Calculations with revPBE in FLEUR give the minimum direct gaps of 10 crystals that contain nitrogen, collected in the table. These calculations start from structures relaxed with PBE. The mean atomic mass requires no calculation, as the formula determines it.

```
crystal	structure	mean atomic mass (u)	minimum direct gap (eV)
Al3InN4	P-43m	31.5	2.436
AlN	wurtzite	20.5	4.022
ScInN2	R-3m	46.9	2.335
YGa2N3	Cmcm	45.1	0.701
ScAl3N4	Pm-3m	22.7	2.138
Al2InN3	Cm	35.1	1.627
InB3N4	P-43m	25.4	3.432
Sc2InN3	Immm	41.1	1.675
Si3N4	Fd-3m	20.0	3.434
Sc5GaN6	C2/m	31.5	0.867
```

Among these crystals, the minimum direct gap of AlN is largest, at 4.022 eV. That of YGa2N3 is smallest, at 0.701 eV. In most cases, the minimum direct gap is smaller where the mean atomic mass is higher.

ScInN2 departs from this trend: its mean atomic mass of 46.9 u exceeds the 31.5 u of Sc5GaN6, yet its minimum direct gap of 2.335 eV is larger than the 0.867 eV of Sc5GaN6. The comparison of Al3InN4 with ScAl3N4 shows the same kind of deviation, as Al3InN4 has a higher mean atomic mass, 31.5 u compared with 22.7 u, and nevertheless a larger minimum direct gap, 2.436 eV compared with 2.138 eV.